Mean nearest-neighbour distance and density for crystals that contain silicon

The table lists mean nearest-neighbour distance and density for 11 crystals that contain silicon, calculated with r2SCAN+rVV10 in VASP 6.6.1. The mean atomic mass is derived from the formula alone.

<table>
<tr><th>crystal</th><th>structure</th><th>mean atomic mass (u)</th><th>mean nearest-neighbour distance (Å)</th><th>density (g/cm³)</th></tr>
<tr><td>SiSn8C</td><td>Imm2</td><td>98.98</td><td>2.6105</td><td>5.664</td></tr>
<tr><td>Pt3WSi4</td><td>Pm</td><td>110.18</td><td>2.4493</td><td>12.247</td></tr>
<tr><td>SiGeSnO6</td><td>P2</td><td>35.05</td><td>1.6884</td><td>3.386</td></tr>
<tr><td>SiC</td><td>wurtzite</td><td>20.05</td><td>1.8806</td><td>3.233</td></tr>
<tr><td>SiSn</td><td>CsCl type</td><td>73.40</td><td>3.0034</td><td>5.844</td></tr>
<tr><td>Si5Ge3Sn2C4</td><td>R3m</td><td>45.98</td><td>2.0990</td><td>4.620</td></tr>
<tr><td>TiMoSi4</td><td>F222</td><td>42.69</td><td>2.5018</td><td>5.209</td></tr>
<tr><td>SiH</td><td>P-3m1</td><td>14.55</td><td>1.4903</td><td>1.506</td></tr>
<tr><td>ZrSiTe</td><td>P4/nmm</td><td>82.30</td><td>2.7835</td><td>6.039</td></tr>
<tr><td>SiPbC2</td><td>P-4m2</td><td>64.83</td><td>2.0127</td><td>7.746</td></tr>
<tr><td>Nb3Si</td><td>Pm-3n</td><td>76.70</td><td>2.6179</td><td>7.746</td></tr>
</table>

The largest mean nearest-neighbour distance belongs to SiSn (3.0034 Å), the smallest to SiH (1.4903 Å). Crystals with a larger mean nearest-neighbour distance mostly have a higher mean atomic mass as well. SiSn and Pt3WSi4 break the pattern. The mean nearest-neighbour distance of SiSn is larger (3.0034 Å against 2.4493 Å), but its mean atomic mass is lower (73.40 u against 110.18 u).